Calculations with LDA, carried out in SIESTA, give the effective electron mass and band gap of the 6 crystals of four elements listed below. Structural relaxation had already been done with rVV10, and the calculations use those structures. The mean atomic mass follows from the chemical formula alone and is not a result of the calculations.

```
crystal     structure  electron mass (mₑ)  mean atomic mass (u)  band gap (eV)
AlGaBN3         P-3m1               0.860                  24.9          1.739
ZnGeSn2O4      P4/nmm               0.427                  54.9          0.678
ScGe2SbTe5       P3m1               0.310                 105.6          0.414
GeSnSb4S8        R-3m               0.220                  66.8          0.357
GeSb2Te2S2        R3m               0.182                  90.8          0.541
GeBiSbTe4        R-3m               0.097                 130.5          0.363
```

On the whole, a larger band gap goes with a larger effective electron mass in this table. Against this trend, GeSb2Te2S2 has a larger band gap than ScGe2SbTe5 (0.541 eV and 0.414 eV), but an effective electron mass that is smaller, 0.182 mₑ as opposed to 0.310 mₑ. AlGaBN3 has the largest band gap in the table, 1.739 eV, and GeSnSb4S8 the smallest band gap, 0.357 eV. Taken on their own, the 3 crystals that contain tellurium give a mean band gap of 0.439 eV, against 0.925 eV for the rest.